This table gathers calculated values of the lattice parameter a and band gap for 9 crystals with the fluorite structure. All of them come from SCAN calculations run in VASP.

| crystal | a (Å) | band gap (eV) |
|---|---|---|
| CaBr2 | 7.1153 | 4.33 |
| HfSe2 | 6.5022 | 0.00 |
| IrSn2 | 6.2974 | 0.00 |
| SrH2 | 5.8477 | 1.17 |
| HgF2 | 5.5471 | 1.31 |
| BiO2 | 5.4562 | 0.00 |
| CaF2 | 5.4193 | 7.91 |
| CdH2 | 5.0483 | 0.00 |
| HfO2 | 5.0164 | 4.27 |

A similar lattice parameter a, 5.4562 Å for BiO2 and 5.4193 Å for CaF2, does not lead to a similar band gap here: the values are 0.00 eV and 7.91 eV. The values for lattice parameter a and band gap appear unrelated in this table.